Results: surface energy and mean nearest-neighbour distance for films with (0001) faces

I used VASP 6.6.1 with PBE to calculate the surface energy and mean nearest-neighbour distance of the 6 films with (0001) faces in this table.

```
crystal      crystal structure    film  surface energy (J/m²)  mean nearest-neighbour distance (Å)
Cs(0001)                   hcp   4.4 Å                   0.06                                5.552
Al3In(0001)           P6_3/mmc   7.7 Å                   0.49                                2.905
Te(0001)                P3_221  15.9 Å                   0.35                                2.858
HfNi3(0001)           P6_3/mmc   8.6 Å                   2.02                                2.547
W3Mo(0001)                R-3m   4.6 Å                   3.37                                2.496
WMo3(0001)                R-3m   4.6 Å                   3.09                                2.479
```

I get the highest surface energy for W3Mo(0001), at 3.37 J/m², and the lowest surface energy for Cs(0001), at 0.06 J/m². Sorting by surface energy roughly reverses the order by mean nearest-neighbour distance, since higher surface energies tend to come with smaller mean nearest-neighbour distances. An exception is Al3In(0001): its surface energy is higher than that of Te(0001) (0.49 J/m² against 0.35 J/m²), yet its mean nearest-neighbour distance is larger (2.905 Å against 2.858 Å).